Using PBEsol in Quantum ESPRESSO, the distance to the site's neighbours and change in volume per atom were calculated for 11 point defects in crystals that contain titanium, and the results are tabulated below.

| crystal | crystal structure | defect | mean distance to neighbours (Å) | change in volume (%) |
|---|---|---|---|---|
| Na2Ti2Sb2O | I4/mmm | 25% Mg | 2.95 | -3.183 |
| Ti2InN | P6_3/mmc | 25% Zn | 2.91 | -2.271 |
| Ti2AlCu | Cmmm | 6.25% Zr | 2.82 | 1.358 |
| KTiCuN2 | P-4m2 | 16.7% Sr | 2.76 | -1.388 |
| TiRuGe | P4/nmm | Zn-doped, cell of 24 atoms | 2.69 | 0.447 |
| Ti5NiPd2Si8 | Pm | 20% Ta | 2.62 | 0.605 |
| ZrTi3NbN5 | I4mm | 20% S | 2.55 | 13.569 |
| HfTiS4 | Cmmm | V-doped, cell of 24 atoms | 2.36 | -3.265 |
| TiC | zinc blende | B-doped, cell of 32 atoms | 2.13 | 0.818 |
| BaTi2As2O | P4/mmm | F-doped, cell of 24 atoms | 2.10 | 1.241 |
| SrTiO3 | cubic perovskite | 25% V | 1.90 | -1.464 |

The largest change in volume per atom belongs to ZrTi3NbN5 with 20% S and the smallest change in volume per atom to V-doped HfTiS4. Sorting by distance to the site's neighbours does not bring the change in volume per atom into any clear order.